For 6 crystals of the CsCl type that contain ruthenium, the Fermi velocity and density of states near the Fermi level were calculated with LDA (VWN) using FLEUR. The results are given in the table below. Prior to these calculations, the structures were relaxed with PBEsol.

| crystal | mean Fermi velocity (×10⁵ m/s) | DOS within 0.2 eV of the Fermi level (states/eV per atom) |
|---|---|---|
| NbRu | 3.4 | 1.5 |
| ZrRu | 6.9 | 0.3 |
| HfRu | 7.2 | 0.2 |
| ScRu | 5.4 | 0.9 |
| AlRu | 5.7 | 0.8 |
| TiRu | 6.7 | 0.3 |

When the crystals were compared pairwise, the one with the higher Fermi velocity usually had the lower density of states near the Fermi level. The highest density of states near the Fermi level in the set belonged to NbRu, at 1.5 states/eV per atom, while HfRu had the lowest density of states near the Fermi level, at 0.2 states/eV per atom.